**Table: distance to the site's neighbours, change in volume per atom and density of states near the Fermi level, point defects in crystals that contain zinc**

Below are 13 point defects in crystals that contain zinc with their distance to the site's neighbours, change in volume per atom and density of states near the Fermi level. All values were calculated in VASP at the PBEsol level.

```
crystal      crystal structure                                                               defect  mean distance to neighbours (Å)  change in volume (%)  DOS within 0.4 eV of the Fermi level (states/eV per atom)
HfZn2              cubic Laves                                            W-doped, cell of 24 atoms                            2.968                 −2.05                                                      0.845
ZnSiBiAs                   R3m                                            P-doped, cell of 28 atoms                            2.316                 −0.82                                                      0.076
ZnAlCu12Bi2              P-6m2                                                               25% Pb                            2.729                 −0.54                                                      0.305
ZnSnSeC             I2_12_12_1                                                             12.5% As                            2.560                 −0.30                                                      0.162
MgZnCu                    Imma                                                             8.33% Cd                            2.968                 −0.03                                                      0.270
ZnAl2                     Immm                                           Ge-doped, cell of 27 atoms                            2.834                  0.30                                                      0.340
ZnCu                      R-3m  Na-doped, +1.5% biaxial strain in the (111) plane, cell of 32 atoms                            2.652                  0.91                                                      0.250
Zn3Ag3Sn2                   Pm                    16.7% Al, −0.5% biaxial strain in the (010) plane                            2.849                  0.91                                                      0.302
ZrZn2Al                 P4/mmm                                                             12.5% Cd                            2.883                  1.04                                                      0.386
Zn2Al3                    Immm                                           Hg-doped, cell of 35 atoms                            2.881                  1.53                                                      0.348
Zn3Al5                    P2/m                                                             16.7% Mg                            2.854                  2.67                                                      0.351
TiZn3               Cu3Au type                                                               25% Zr                            2.795                  3.14                                                      0.694
TiZn2Pd                 P4/mmm                                                               25% In                            2.883                  6.10                                                      0.737
```

There is a general tendency here for a larger distance to the site's neighbours to go with a higher density of states near the Fermi level. MgZnCu with 8.33% Cd goes against this: its distance to the site's neighbours is larger than that of TiZn3 with 25% Zr (2.968 Å against 2.795 Å), yet its density of states near the Fermi level of 0.270 states/eV per atom is lower than the 0.694 states/eV per atom of TiZn3 with 25% Zr. Range of density of states near the Fermi level: from 0.076 states/eV per atom for P-doped ZnSiBiAs up to 0.845 states/eV per atom for W-doped HfZn2.